# Table of volume per atom and density for crystals of space group P6_3/mmc

Entries: 15 crystals of space group P6_3/mmc. For each, volume per atom and density as calculated with r2SCAN (unnamed code).

```
crystal  volume per atom (Å³)  density (g/cm³)
Pd                       14.9            11.82
Tl                       29.9            11.34
Ni2Ge                    11.5             9.13
Sb                       27.1             7.46
Cr                       11.8             7.29
Ga                       17.9             6.47
Zr3Si                    19.9             6.29
CdTe                     34.2             5.83
CuF                      13.5             5.06
NiO2                     11.4             4.40
BaTe                     54.0             4.07
CsH                      39.2             2.84
Cs                      124.2             1.78
BeC2                     11.5             1.59
N                        25.8             0.90
```

The largest volume per atom belongs to Cs (124.2 Å³) and the smallest to NiO2 (11.4 Å³). Volume per atom and density show no consistent trend here. For reference, density in g/cm³ equals 1.6605 times the mean atomic mass in u, divided by the volume per atom in Å³.